Calculations with PBE in ABINIT 10.8.3 provided the formation energy and density of states near the Fermi level of 11 crystals of two elements, which are summarized in the table below.

```
crystal	structure	formation energy (eV/atom)	DOS within 0.2 eV of the Fermi level (states/eV per atom)
Al2Pt	antifluorite	-0.90	0.396
NbN	wurtzite	-0.78	0.300
TiSi2	Cmcm	-0.56	0.269
PtSi	wurtzite	-0.39	0.331
FeB	Cmcm	-0.38	0.762
SrSi2	I4_1/amd	-0.37	0.311
TaMo	CsCl type	-0.19	0.636
Ce3Al	P6_3/mmc	-0.16	3.382
Co2Pd	CdI2 type	0.08	0.894
GaBi	NiAs type	0.12	0.562
LuTi5	P6/mmm	0.26	1.970
```

The density of states near the Fermi level and the formation energy tend to rise together: a higher density of states near the Fermi level usually comes with a higher formation energy. An exception is found in Al2Pt and TiSi2. The density of states near the Fermi level is 0.396 states/eV per atom for Al2Pt and 0.269 states/eV per atom for TiSi2, so Al2Pt has the higher density of states near the Fermi level, while its formation energy, -0.90 eV/atom, is lower than that of TiSi2, -0.56 eV/atom.